Below are the change in volume per atom and distance to the site's neighbours for 14 zinc-doped crystals. All values are my own calculations, done with PBE+D3(BJ) in VASP 6.6.1.

| crystal | crystal structure | defect | change in volume (%) | mean distance to neighbours (Å) |
|---|---|---|---|---|
| Sb4Te5Se | R-3m | Zn-doped, cell of 30 atoms | −1.743 | 2.90 |
| BiSb3Te3Se3 | R3m | Zn-doped, cell of 30 atoms | −1.823 | 2.86 |
| Mg2Ge | antifluorite | Zn-doped, cell of 24 atoms | −1.104 | 2.71 |
| AuBr | P4_2/ncm | Zn-doped, cell of 32 atoms | −0.144 | 2.71 |
| CdPbTe2 | R3m | Zn-doped, cell of 28 atoms | −1.349 | 2.66 |
| GaTe | P6_3/mmc | Zn-doped, cell of 32 atoms | −0.851 | 2.58 |
| In4TeSe2S | P3m1 | Zn-doped, cell of 32 atoms | −1.965 | 2.53 |
| InSe | R3m | Zn-doped, cell of 28 atoms | −1.810 | 2.52 |
| Al4Te2SeS | P3m1 | Zn-doped, cell of 32 atoms | −1.615 | 2.50 |
| CdCl2 | R-3m | Zn-doped, cell of 36 atoms | −1.234 | 2.50 |
| GaInSe2 | P-3m1 | Zn-doped, −1.2% biaxial strain in the (0001) plane, cell of 32 atoms | −1.922 | 2.50 |
| Ga2In2SeS3 | P3m1 | Zn-doped, +1.5% biaxial strain in the (0001) plane, cell of 32 atoms | −2.401 | 2.49 |
| GaInSeS | P3m1 | Zn-doped, cell of 32 atoms | −0.837 | 2.41 |
| AlPS4 | P-42c | Zn-doped, cell of 24 atoms | 0.133 | 2.35 |

Of all entries, Zn-doped Sb4Te5Se comes out with the largest distance to the site's neighbours (2.90 Å). The smallest distance to the site's neighbours is that of Zn-doped AlPS4, at 2.35 Å. Set side by side, the changes in volume per atom and distances to the site's neighbours of these crystals show no clear pattern. Taking only the 5 crystals that contain sulfur, I get a mean distance to the site's neighbours of 2.46 Å, against 2.66 Å for all other entries.